**Calculated outward shift of the neighbours and defect formation energy of point defects in crystals that contain ruthenium**

In the table below are the outward shift of the neighbours and defect formation energy of 7 point defects in crystals that contain ruthenium. These values were not taken from elsewhere but calculated by us with LDA in Quantum ESPRESSO.

| crystal | crystal structure | defect | mean outward shift of neighbours (Å) | defect formation energy (eV) |
|---|---|---|---|---|
| TiAlRu2 | Heusler | Ti-on-Ru antisite, cell of 32 atoms | 0.1 | 0.589 |
| Al2Cu3Ru3 | R-3m | Ru-on-Cu antisite (next to 2 Cu and 6 Ru), cell of 32 atoms | 0.0 | 0.627 |
| Ru | fcc | Ru vacancy, cell of 26 atoms | 0.0 | 2.826 |
| Al4Ni2AgRu | P4/mmm | Ni vacancy (site 1 of 2), cell of 31 atoms | 0.0 | 1.184 |
| IrRu | WC type | Ru vacancy, cell of 35 atoms | 0.0 | 2.002 |
| LaRu2 | cubic Laves | La vacancy, cell of 23 atoms | -0.1 | 3.798 |
| TiIrRu2O8 | Cmm2 | O vacancy (site 3 of 4), cell of 23 atoms | -0.1 | 4.276 |

The defect formation energy ranges from 0.589 eV for the Ti-on-Ru antisite in TiAlRu2 up to 4.276 eV for the O vacancy in TiIrRu2O8. The table suggests that a higher defect formation energy goes, more often than not, with a smaller outward shift of the neighbours. The defect energies are for neutral defects, taking the pure elements as the reservoir for the atoms that are added or removed.